# Films with (11-20) faces that contain platinum: density of states near the Fermi level and work function

For 8 films with (11-20) faces that contain platinum, we calculated the density of states near the Fermi level and work function with PBE, using GPAW, and collect the results here. Prior to these calculations, each structure was relaxed using PBEsol.

| crystal | crystal structure | film | DOS within 0.2 eV of the Fermi level (states/eV per atom) | work function (eV) |
|---|---|---|---|---|
| Li2Pt(11-20) | P6/mmm | 10.4 Å | 0.3 | 3.528 |
| Al3CuPt(11-20) | P3m1 | 4.2 Å | 0.4 | 4.638 |
| PtTe(11-20) | R-3m | 7.9 Å | 0.5 | 4.755 |
| CuPt(11-20) | R-3m | 9.5 Å | 0.6 | 4.796 |
| PtSb2(11-20) | P-3m1 | 9.8 Å | 0.6 | 4.498 |
| AuPt(11-20) | WC type | 5.6 Å | 0.9 | 5.242 |
| CoCuPt(11-20) | P3m1 | 4.0 Å | 1.2 | 4.797 |
| PtRh(11-20) | R-3m | 9.5 Å | 1.8 | 4.919 |

The highest density of states near the Fermi level in the table belongs to PtRh(11-20) (1.8 states/eV per atom), the lowest to Li2Pt(11-20) (0.3 states/eV per atom). Looking across the table, density of states near the Fermi level and work function mostly move together, a higher density of states near the Fermi level usually meaning a larger work function. Compare PtSb2(11-20) and PtTe(11-20): PtSb2(11-20) has the higher density of states near the Fermi level, 0.6 states/eV per atom against 0.5 states/eV per atom, yet its work function of 4.498 eV is smaller than the 4.755 eV found for PtTe(11-20).